Crystals of four elements: volume per atom, elastic constant C33 and minimum optical phonon frequency

The table lists the volume per atom, elastic constant C33 and minimum optical phonon frequency of 9 crystals of four elements, calculated with MACE-MPA-0 in MACE 0.3.16.

| crystal | structure | volume per atom (Å³) | C33 (GPa) | min. optical phonon at Γ (cm⁻¹) |
|---|---|---|---|---|
| Co2Cu3AuSn6 | P312 | 19.23 | 147.64 | 61.3 |
| Ta2Ni3Ru2Si8 | R3m | 14.98 | 254.88 | 35.0 |
| ZrHf5C2N4 | P-3m1 | 12.09 | 460.74 | 66.1 |
| Zn2Hg2SeS3 | P3m1 | 24.45 | 102.38 | 23.6 |
| TiNbSiC | P4/mmm | 13.48 | 339.90 | 51.1 |
| GaIn5SbAs5 | P3m1 | 29.73 | 91.63 | 25.5 |
| CsSnI2Br | P4/mmm | 46.68 | 43.28 | -56.7 |
| TiNb4C2N3 | P-6m2 | 11.08 | 629.56 | 71.7 |
| HfNb2V3N6 | P3m1 | 9.97 | 388.28 | 24.8 |

The minimum optical phonon frequency is highest for TiNb4C2N3 (71.7 cm⁻¹) and lowest for CsSnI2Br (-56.7 cm⁻¹). The elastic constant C33 tends to be higher where the minimum optical phonon frequency is higher.

Co2Cu3AuSn6 runs against this: its minimum optical phonon frequency is higher than that of HfNb2V3N6 (61.3 cm⁻¹ against 24.8 cm⁻¹), but its elastic constant C33 is lower (147.64 GPa against 388.28 GPa). The 3 crystals that contain carbon have a mean minimum optical phonon frequency of 63.0 cm⁻¹, the others one of 18.9 cm⁻¹. Where the table shows a negative phonon frequency, the mode is imaginary and the structure is not stable in this form.